### Calculated electron affinity, ionisation energy and minimum direct gap for films with (110) faces that contain selenium

We start from a table of 13 films with (110) faces that contain selenium. The columns give the electron affinity, ionisation energy and minimum direct gap, which were obtained from PBE0@PBE calculations run in GPAW 26.7.0. Before these calculations, the crystal structures had been relaxed with PBEsol.

| crystal | crystal structure | film | electron affinity (eV) | ionisation energy (eV) | minimum direct gap (eV) |
|---|---|---|---|---|---|
| Cd2As2SeO6(110) | – | 11 Å, Se at the surface | 3.94 | 7.5 | 3.6 |
| MgCdSe2(110) | I-42d | 6.4 Å | 3.20 | 6.9 | 3.7 |
| GaAgSe2(110) | I-42d | 6.3 Å | 3.88 | 6.8 | 2.9 |
| ZnSe(110) | zinc blende | 10.0 Å | 3.21 | 6.7 | 3.5 |
| In2Se3(110) | Imm2 | 3.9 Å | 3.39 | 6.7 | 3.4 |
| CdSe(110) | zinc blende | 10.8 Å | 3.84 | 6.6 | 2.8 |
| Zn2SeO(110) | – | 8 Å, O at the surface | 4.32 | 6.5 | 2.2 |
| ZnSe2(110) | Pa-3 | 6.6 Å | 3.60 | 6.0 | 2.4 |
| Zn2TeSe(110) | – | 8 Å, Te at the surface | 2.70 | 6.0 | 3.3 |
| Pb2SeS(110) | P2/m | 11.0 Å | 3.64 | 5.5 | 1.9 |
| Pb3Te2Se(110) | I4/mmm | 12.7 Å | 3.12 | 5.1 | 2.0 |
| Pb3SeS2(110) | I4/mmm | 6.0 Å | 2.40 | 5.0 | 2.6 |
| Pb3TeSe2(110) | I4/mmm | 6.2 Å | 2.84 | 4.9 | 2.1 |

Reading down the minimum direct gap column, MgCdSe2(110) has the largest value at 3.7 eV, and Pb2SeS(110) has the smallest at 1.9 eV. In most rows, the minimum direct gap is larger when the ionisation energy is higher. This is a tendency rather than a strict rule. Compare CdSe(110) and Zn2TeSe(110). CdSe(110) has the higher ionisation energy, 6.6 eV against 6.0 eV. But its minimum direct gap, 2.8 eV, is smaller than the 3.3 eV of Zn2TeSe(110). Look at MgCdSe2(110) next to GaAgSe2(110): an ionisation energy of 6.9 eV against 6.8 eV is hardly a difference, but a minimum direct gap of 3.7 eV against 2.9 eV clearly is.